For 11 point defects in crystals that contain fluorine, the table gives the gap between filled and empty levels and distance to the site's neighbours as calculated with PBE in the unnamed code.

```
crystal   crystal structure                                                              defect  gap between filled and empty levels (eV)  mean distance to neighbours (Å)
Cs3TeF                Pm-3m                                          As-doped, cell of 35 atoms                                      0.18                            4.164
BaIF                 P4/nmm                                          Te-doped, cell of 24 atoms                                      0.23                            4.047
KAlF4                 I-4m2                                          Cs-doped, cell of 48 atoms                                      6.42                            3.062
LuYSe2F2               R-3m                                          Ca-doped, cell of 24 atoms                                      0.00                            2.899
Cs2YAgF6              Fm-3m                                          Au-doped, cell of 40 atoms                                      1.95                            2.529
SrCa2F6              I4/mmm                                                              25% In                                      0.00                            2.468
LiF               rock salt                                           O-doped, cell of 54 atoms                                      0.00                            2.055
CdSnF6                  R-3  Sb-doped, +3% biaxial strain in the (0001) plane, cell of 32 atoms                                      0.00                            2.044
ZrZnF6                Fm-3m                                                             4.17% O                                      0.00                            2.032
BeF2                 P3_121                                                            16.7% Li                                      0.00                            1.861
ZrNiF6                Fm-3m                                          Al-doped, cell of 32 atoms                                      0.00                            1.849
```

- The largest distance to the site's neighbours belongs to As-doped Cs3TeF, with 4.164 Å. At the other end, the distance to the site's neighbours of Al-doped ZrNiF6 is smallest, with 1.849 Å.
- A larger gap between filled and empty levels largely goes together with a larger distance to the site's neighbours, though not for every pair of crystals.
- The tendency does not hold for Cs-doped KAlF4 and As-doped Cs3TeF. With a gap between filled and empty levels of 6.42 eV, Cs-doped KAlF4 exceeds As-doped Cs3TeF (0.18 eV) in this respect, but its distance to the site's neighbours of 3.062 Å is smaller than that of As-doped Cs3TeF, which is 4.164 Å.